For 15 crystals of space group R3m, the maximum zone-centre phonon frequency without LO shift and Poisson's ratio were computed with LDA, using CP2K. The results are given in the table. No calculation was needed for the mean atomic mass, since it follows from the formula.

```
crystal     max. phonon at Γ, no LO shift (cm⁻¹)  mean atomic mass (u)  Poisson's ratio
GaAlP2                                     447.2                    40           0.2542
Al2SeS                                     479.9                    41           0.2460
Ga2PBr                                     396.8                    63           0.2977
SiGe9                                      399.3                    68           0.1982
Ga4TeSe2S                                  318.0                    75           0.2385
MgZnTe2                                    267.1                    86           0.3247
ScSbTeSe2                                  261.5                    90           0.2521
Cd2TeS                                     266.2                    96           0.3616
GeSb2Te3S                                  216.9                   104           0.2436
GeBi2Te2S2                                 241.3                   116           0.2379
Bi3SbSe6                                   196.9                   122           0.2447
GeBi2Te3S                                  209.7                   129           0.2455
HgZnTe2                                    182.1                   130           0.3308
Hg2TeS                                     250.8                   140           0.3842
BiSbTe3                                    157.8                   143           0.2454
```

Crystals with a higher mean atomic mass mostly have a lower maximum zone-centre phonon frequency without LO shift, though this is a tendency and not a strict rule. Hg2TeS and Bi3SbSe6 go against this trend. Hg2TeS has the higher mean atomic mass of the two (140 u against 122 u), yet its maximum zone-centre phonon frequency without LO shift (250.8 cm⁻¹) is higher than that of Bi3SbSe6 (196.9 cm⁻¹). Calculations of this kind do not tell us whether all of these crystals can actually be made, and some of them exist only on paper.